The table lists the ionisation energy, minimum direct gap and electron affinity of 17 films with (001) faces, calculated with r2SCAN+rVV10 in VASP. The geometries used here were taken from earlier relaxations with r2SCAN.

\begin{tabular}{lrrrrr}
\hline
crystal & crystal structure & film & ionisation energy (eV) & minimum direct gap (eV) & electron affinity (eV) \\
\hline
HfMoN2O2(001) & C2/m & 13.0 Å & 7.320 & 1.575 & 5.8 \\
SnO2(001) & Fd-3m & 8.9 Å & 6.536 & 1.581 & 5.0 \\
NaReO4(001) & I4\_1/a & 11.5 Å & 8.407 & 3.808 & 4.6 \\
RuTe2(001) & Pa-3 & 12.8 Å & 5.071 & 0.532 & 4.5 \\
AgCl(001) & rock salt & 16.3 Å & 5.688 & 2.642 & 4.2 \\
MoO2(001) & Fd-3m & 8.1 Å & 4.407 & 0.253 & 4.2 \\
TiO2(001) & rutile & 7.4 Å & 5.979 & 1.992 & 4.1 \\
HfSnO4(001) & P2\_1/c & 10.7 Å & 6.992 & 2.997 & 4.0 \\
SiO2(001) & rutile & 12.1 Å & 6.970 & 3.293 & 3.7 \\
CaMoO4(001) & I4\_1/a & 5.7 Å & 7.681 & 4.042 & 3.6 \\
Si(001) & diamond & 6.8 Å, H-capped & 5.474 & 1.902 & 3.6 \\
CsReO4(001) & I4\_1/amd & 14.7 Å & 7.691 & 4.529 & 3.2 \\
Sc2AlN3(001) & I4/mmm & 13.1 Å & 3.199 & 0.505 & 2.7 \\
MgSiO3(001) & C2/c & 7.4 Å & 6.181 & 3.949 & 2.4 \\
MgHf2O5(001) & Cmcm & 5.2 Å & 5.704 & 4.153 & 1.9 \\
KHgS(001) & C2/m & 14.2 Å & 3.227 & 1.462 & 1.9 \\
PbF2(001) & Pnma & 15.3 Å & 6.571 & 5.067 & 1.7 \\
\hline
\end{tabular}

- The highest ionisation energy in the set belonged to NaReO4(001), at 8.407 eV, while Sc2AlN3(001) had the lowest ionisation energy, at 3.199 eV.
- In most cases, a larger minimum direct gap was accompanied by a higher ionisation energy.
- For MgHf2O5(001) and HfMoN2O2(001), the relation was reversed: MgHf2O5(001) had the larger minimum direct gap (4.153 eV, compared with 1.575 eV), yet its ionisation energy (5.704 eV) was lower than that of HfMoN2O2(001) (7.320 eV).
- Grouping the crystals showed that the 11 that contain oxygen had an average ionisation energy of 6.715 eV, while the remaining ones had an average of 4.872 eV.